**Computed work function and surface energy for films that contain gold**

Listed below are 10 films that contain gold together with their work function and surface energy. These values were obtained from calculations with PBEsol performed in VASP 6.6.1.

```
crystal	crystal structure	film	work function (eV)	surface energy (J/m²)
TiAu(110)	Pmma	6.1 Å	4.1	1.822
AuPd3(111)	Cu3Au type	11.3 Å	5.4	1.546
ScAuSn(110)	half-Heusler	11.3 Å	4.2	1.473
LuAuSn(110)	half-Heusler	11.6 Å	4.1	1.417
AlGaAu(110)	half-Heusler	4.3 Å	4.5	1.054
Li2Mg4CoAu(11-20)	R-3m	6.8 Å	3.8	1.028
CuAuBi(100)	P4/nmm	8.4 Å	4.6	0.767
In4Au(100)	C2/m	12.3 Å	4.2	0.525
AuSn2Sb2(010)	Aea2	6.6 Å	4.3	0.388
In2Au3Sb5(11-20)	R3m	6.7 Å	4.5	0.268
```

Among these crystals, In2Au3Sb5(11-20) had the lowest surface energy (0.268 J/m²) and TiAu(110) the highest (1.822 J/m²). Ordering the crystals by surface energy did not bring their work function into any evident pattern.